Table of volume per atom, density of states near the Fermi level and formation energy for crystals of space group Cm

Calculations with PBEsol in VASP gave volume per atom, density of states near the Fermi level and formation energy for 8 crystals of space group Cm, as tabulated below.

```
crystal    volume per atom (Å³)  DOS within 0.2 eV of the Fermi level (states/eV per atom)  formation energy (eV/atom)
Ta5SbAs3                  18.57                                                       0.33                       −0.47
Al5CoIr                   14.08                                                       0.43                       −0.33
Ni3Sn2Sb2                 17.77                                                       0.41                       −0.26
Ta3Nb2C5                  11.34                                                       0.81                       −0.23
Al3Cu3Ru4                 12.98                                                       0.87                       −0.13
Al5CoAg                   14.93                                                       0.44                       −0.13
In2Ag2Sn                  21.45                                                       0.36                        0.04
Si3Sn3Pb4                 31.68                                                       0.15                        0.26
```

Volume per atom and density of states near the Fermi level tend to move in opposite directions: where volume per atom is larger, density of states near the Fermi level is usually lower. An exception: Al3Cu3Ru4 has a volume per atom of 12.98 Å³ against 11.34 Å³ for Ta3Nb2C5, so the larger value, but a density of states near the Fermi level of 0.87 states/eV per atom against 0.81 states/eV per atom, which is higher. Mean density of states near the Fermi level is 0.31 states/eV per atom for the 3 crystals that contain tin and 0.58 states/eV per atom for the rest. Values of density of states near the Fermi level range from 0.15 states/eV per atom for Si3Sn3Pb4 to 0.87 states/eV per atom for Al3Cu3Ru4.